For 8 crystals of space group P-43m that contain phosphorus, the table reports the lattice parameter a and density, computed at the optB88-vdW level in SIESTA.

| crystal | a (Å) | density (g/cm³) |
|---|---|---|
| In4Sb3P | 6.480 | 5.222 |
| Cd3Sb2P4 | 6.286 | 4.712 |
| Zn3Sb2P4 | 6.072 | 4.181 |
| Al4Sb3P | 6.067 | 3.748 |
| Ga4SbP3 | 5.722 | 4.375 |
| Al3InP4 | 5.644 | 2.952 |
| Ga4P3N | 5.308 | 4.285 |
| Ga4PN3 | 4.828 | 5.193 |

In this table, the density and the lattice parameter a show no clear relation. In4Sb3P and Ga4PN3 differ little in the density, at 5.222 g/cm³ and 5.193 g/cm³, but their lattice parameter a, 6.480 Å and 4.828 Å, is distinctly different.